The longitudinal speed of sound, transverse speed of sound, Poisson's ratio and volume per atom tabulated here were calculated for 13 crystals that contain molybdenum. The calculations used PET-OMat-S and were run in UPET.

| crystal | structure | longitudinal speed of sound (km/s) | transverse speed of sound (km/s) | Poisson's ratio | volume per atom (Å³) |
|---|---|---|---|---|---|
| Hf2TiMo | Heusler | 3.65 | 1.405 | 0.41 | 18.979 |
| TiIrWMo | F-43m | 5.20 | 2.679 | 0.32 | 15.446 |
| Mo3SiC4 | P-43m | 6.72 | 2.686 | 0.40 | 12.336 |
| Ta3Ir4MoSi4 | Pm | 5.25 | 2.704 | 0.32 | 14.792 |
| Ni3PtMo4 | P4/mmm | 5.57 | 2.898 | 0.31 | 13.716 |
| ZrMoN2 | R-3m | 6.90 | 3.030 | 0.38 | 11.021 |
| WMoSi2C4 | P3m1 | 6.71 | 3.226 | 0.35 | 11.663 |
| TaMoN2 | P-6 | 6.55 | 3.293 | 0.33 | 11.170 |
| TiMoSi2 | Pmm2 | 6.95 | 3.749 | 0.29 | 14.615 |
| VMo3N2 | C2/m | 7.14 | 3.780 | 0.31 | 11.878 |
| K2IrMoO6 | P4/mmm | 6.86 | 3.945 | 0.25 | 12.425 |
| Ti3Al8Mo | Imm2 | 6.99 | 3.959 | 0.26 | 15.733 |
| NbAl10Mo | R-3 | 7.31 | 4.490 | 0.20 | 15.842 |

The Poisson's ratio ranges from 0.20 for NbAl10Mo up to 0.41 for Hf2TiMo. As a rule, though not without exceptions, the crystals with a higher Poisson's ratio are those with a lower transverse speed of sound. One departure from the trend involves ZrMoN2 and TiIrWMo. The Poisson's ratio is 0.38 for ZrMoN2 and 0.32 for TiIrWMo, whereas the transverse speed of sound is 3.030 km/s and 2.679 km/s respectively, so the transverse speed of sound of ZrMoN2 is higher despite its higher Poisson's ratio.